The table below lists the Debye temperature, density of states near the Fermi level and Young's modulus of 9 crystals of three elements, calculated with r2SCAN in the unnamed code.

```
crystal,elastic Debye temperature (K),DOS within 0.2 eV of the Fermi level (states/eV per atom),Young's modulus (GPa)
Ta2NbC3 (I4/mmm),650.2,0.3,574.2
Ta3NbC4 (Cmmm),618.7,0.3,547.9
Zr3HfN4 (P4/mmm),616.1,0.3,400.9
Hf2SiC (P4/mmm),418.0,0.1,260.1
Ti3Co4Ag (R-3m),369.8,0.8,144.0
Nb3Al2W3 (R32),369.7,0.9,234.2
Ti6AlNi (Pm-3),352.8,1.2,93.8
LaSi2Ge2 (P-3m1),284.8,0.5,78.0
In2AsP (P-4m2),273.6,0.4,81.0
```

The Young's modulus ranges from 78.0 GPa for LaSi2Ge2 to 574.2 GPa for Ta2NbC3. Crystals with a higher Young's modulus tend to have a higher Debye temperature as well. Not all crystals follow this pattern. The Young's modulus is higher for Nb3Al2W3 (234.2 GPa) than for Ti3Co4Ag (144.0 GPa), whereas the Debye temperature of Nb3Al2W3 (369.7 K) is lower than that of Ti3Co4Ag (369.8 K).